Listed here are 12 crystals of space group P-3m1 together with their elastic constant C13, Debye temperature, minimum optical phonon frequency and elastic constant C33, each calculated with PBEsol in SIESTA 5.4.2.

```
crystal    C13 (GPa)  elastic Debye temperature (K)  min. optical phonon at Γ (cm⁻¹)  C33 (GPa)
KAu3Se2         18.5                            131                               41         27
Cs3As2Cl9       12.5                            195                               50         41
BaPb2P2         21.4                            173                               45         54
CaMg2Sb2        23.0                            291                               82         69
SrAg2Se2        40.4                            200                               57         87
BaHg2P2         35.4                            201                               46         97
Cd2SnSe3        52.4                            247                               66         97
BaCd2P2         34.0                            286                               72        101
Cd2SnS3         58.8                            288                               73        107
Hg2SnS3         65.8                            230                               60        108
Zr2NbO6        222.2                            590                              112        333
TiMoN2         187.7                            867                              232        814
```

Of the crystals in the table, Zr2NbO6 has the highest elastic constant C13 (222.2 GPa) and Cs3As2Cl9 the lowest (12.5 GPa). On the whole, the elastic constant C13 is higher where the elastic constant C33 is higher, though the tendency is not strict. BaCd2P2 and SrAg2Se2 run against this tendency. BaCd2P2 has the higher elastic constant C33 of the two (101 GPa against 87 GPa), yet its elastic constant C13 is lower (34.0 GPa against 40.4 GPa).